What follows are calculated formation energy, volume per atom and density for 9 crystals that contain tungsten. I did the calculations in the unnamed code at the HSE06 level. The mean atomic mass is not something I calculated. It follows directly from the formula.

\begin{tabular}{lrrrrr}
\hline
crystal & structure & formation energy (eV/atom) & mean atomic mass (u) & volume per atom (Å³) & density (g/cm³) \\
\hline
Pt4W & I4/m & -0.33 & 192.8 & 15.067 & 21.252 \\
Ta2WCN2 & Pm & -0.71 & 97.6 & 11.170 & 14.513 \\
ZrNbW2N2 & Amm2 & -0.56 & 96.6 & 13.321 & 12.046 \\
Ir3WO8 & Immm & -1.12 & 74.0 & 10.799 & 11.385 \\
ZrNb2WN4 & P3m1 & -1.03 & 64.6 & 10.630 & 10.093 \\
CoPd2W2Si4 & P3m1 & 0.18 & 83.5 & 14.946 & 9.281 \\
TiWSiC3 & P3m1 & 0.12 & 49.3 & 11.971 & 6.839 \\
AlWSe3S & Amm2 & -0.41 & 80.0 & 21.746 & 6.106 \\
Ti3WO8 & Immm & -2.82 & 38.0 & 10.578 & 5.958 \\
\hline
\end{tabular}

The spread in formation energy is set by CoPd2W2Si4, at 0.18 eV/atom, and Ti3WO8, at -2.82 eV/atom. As far as I can see, formation energy and volume per atom tend to rise together here. I'd point out CoPd2W2Si4 and AlWSe3S as a counterexample. CoPd2W2Si4 has a formation energy of 0.18 eV/atom and AlWSe3S one of -0.41 eV/atom, while their volumes per atom are 14.946 Å³ and 21.746 Å³, so the volume per atom of CoPd2W2Si4 is smaller.